For 8 single layers that contain iodine, the density of states near the Fermi level and work function were calculated with LDA in GPAW 26.7.0, and the table gathers the results.

```
crystal  DOS within 0.2 eV of the Fermi level (states/eV per atom)  work function (eV)
La2TeI2                                                       0.48                4.01
SbI2                                                          0.43                4.79
Al2TeI2                                                       0.35                4.04
TaIN                                                          0.48                3.81
VIN                                                           0.78                4.04
LaI2                                                          0.37                4.02
Bi2TeI2                                                       0.55                4.76
NbIN                                                          0.52                3.92
```

There is no obvious trend linking work function to density of states near the Fermi level among these crystals. Compare La2TeI2 and VIN: nearly equal in work function (4.01 eV and 4.04 eV), they differ clearly in density of states near the Fermi level (0.48 states/eV per atom and 0.78 states/eV per atom).